# Crystals that contain thorium and their Poisson's ratio, bulk modulus and elastic constant C11

Below, 14 crystals that contain thorium are listed together with their Poisson's ratio, bulk modulus and elastic constant C11. All values were obtained from calculations with PBEsol in the unnamed plane-wave code.

| crystal | Poisson's ratio | bulk modulus (GPa) | C11 (GPa) |
|---|---|---|---|
| ThAl8Pd4 (I4/mmm) | 0.27 | 135 | 258.80 |
| ThNCl (P4/nmm) | 0.29 | 94 | 188.30 |
| ThAsTe (P4/nmm) | 0.29 | 85 | 128.31 |
| Th2Sn (I4/mcm) | 0.30 | 80 | 117.13 |
| ThGaSi (I-4m2) | 0.30 | 109 | 153.46 |
| ThZn2 (P6/mmm) | 0.30 | 85 | 165.44 |
| Th3Na (Cu3Au type) | 0.30 | 49 | 63.37 |
| ThAs (CsCl type) | 0.31 | 106 | 183.99 |
| ThCu2Ge2 (P4/nmm) | 0.32 | 129 | 188.20 |
| ThAg2 (P6/mmm) | 0.32 | 98 | 178.22 |
| ThPt2 (cubic Laves) | 0.33 | 194 | 275.84 |
| ThIr2 (cubic Laves) | 0.33 | 225 | 307.13 |
| ThNi2 (cubic Laves) | 0.35 | 149 | 199.41 |
| ThRu2 (cubic Laves) | 0.46 | 192 | 202.15 |

Crystals with a higher elastic constant C11 tend to have a higher bulk modulus as well. The tendency is not followed by ThNCl and ThGaSi. Although the elastic constant C11 of ThNCl is higher (188.30 GPa against 153.46 GPa), its bulk modulus is lower than that of ThGaSi (94 GPa against 109 GPa).